Defect formation energy and maximum shift of a host atom of magnesium vacancies from calculation

The table below lists the defect formation energy and maximum shift of a host atom of 13 magnesium vacancies, all of which were calculated with PBE in Quantum ESPRESSO 7.5.

```
crystal,crystal structure,defect,defect formation energy (eV),max. shift of a host atom (Å)
Sr3Mg2Zr3,P-4m2,"Mg vacancy (8-fold site), cell of 31 atoms",1.2,0.776
MgF2,P4_2/mnm,"Mg vacancy, cell of 23 atoms",2.0,0.187
MgRh,CsCl type,"Mg vacancy, cell of 31 atoms",3.4,0.114
MgHgS2,R3m,"Mg vacancy, cell of 27 atoms",5.4,0.155
MgZnO2,R-3m,"Mg vacancy, cell of 27 atoms",7.0,0.192
Mg3ZnO4,Pm-3m,"Mg vacancy, cell of 31 atoms",7.3,0.131
MgZnCdO3,P-3m1,"Mg vacancy, cell of 47 atoms",7.4,0.172
MgSiO3,R32,"Mg vacancy, cell of 39 atoms",7.5,0.353
MgZn3O4,Pm,"Mg vacancy, cell of 31 atoms",7.9,0.384
MgO,rock salt,"Mg vacancy, cell of 53 atoms",8.1,0.116
MgCu2O4,I4_1/a,"Mg vacancy, cell of 27 atoms",8.4,0.213
Mg2TiGeO6,R3,"Mg vacancy (site 2 of 2), cell of 39 atoms",8.5,0.195
MgZnF4,Cmmm,"Mg vacancy, −2% biaxial strain in the (001) plane, cell of 23 atoms",11.7,0.162
```

The maximum shift of a host atom spans a range from 0.114 Å for the Mg vacancy in MgRh up to 0.776 Å for the Mg vacancy in Sr3Mg2Zr3. Across this table, the maximum shift of a host atom and the defect formation energy show no clear relation to each other. The comparison of the Mg vacancy in MgRh with the Mg vacancy in MgO shows that a similar maximum shift of a host atom (0.114 Å and 0.116 Å) can go along with a distinctly different defect formation energy (3.4 eV and 8.1 eV).

The defect energies are for neutral defects, with atoms exchanged against the pure elements.